The table lists the work function and density of states near the Fermi level of 7 films that contain carbon. All values were calculated with PBE in CP2K. All structures were first relaxed with PBEsol. The calculations here used those structures.

| crystal | crystal structure | film | work function (eV) | DOS within 0.2 eV of the Fermi level (states/eV per atom) |
|---|---|---|---|---|
| Zr2SnC(11-20) | P6_3/mmc | 6.7 Å | 3.2 | 0.67 |
| HfNb2CN2(001) | Immm | 9.4 Å | 3.2 | 0.36 |
| LiC6(10-10) | P6/mmm | 11.2 Å | 5.6 | 0.28 |
| Ta2NbC3(001) | Immm | 9.4 Å | 4.1 | 0.39 |
| ZrHf2CN2(010) | Imm2 | 9.1 Å | 2.4 | 0.21 |
| ZrTaC2(110) | P4/mmm | 9.1 Å | 3.7 | 0.21 |
| MoSi2C3(010) | Imm2 | 14.4 Å | 5.2 | 0.37 |

The work function and the density of states near the Fermi level appear unrelated in this table.